Computed minimum direct gaps for crystals of space group Fm-3m

For 7 crystals of space group Fm-3m I calculated minimum direct gaps with G0W0@PBEsol. The runs were done in VASP, and the results are in the table. Geometries come from an earlier relaxation with r2SCAN. The average atomic mass column is taken from the chemical formula, not computed.

\begin{tabular}{lrr}
\hline
crystal & mean atomic mass (u) & minimum direct gap (eV) \\
\hline
K3Bi & 82 & 0.7 \\
Cs3Bi & 152 & 1.1 \\
Cs3Sb & 130 & 1.7 \\
K2PtBr6 & 84 & 2.9 \\
Ba2TiSiO6 & 45 & 3.9 \\
Cs2SnF6 & 55 & 9.8 \\
Cs2SiF6 & 45 & 11.0 \\
\hline
\end{tabular}

Minimum direct gap ranges from 0.7 eV for K3Bi to 11.0 eV for Cs2SiF6. There is an inverse tendency between minimum direct gap and mean atomic mass. Where the minimum direct gap is larger, the mean atomic mass is mostly lower. Cs3Sb and K3Bi do not fit the tendency. The minimum direct gap of Cs3Sb is larger (1.7 eV against 0.7 eV), while its mean atomic mass is higher (130 u against 82 u).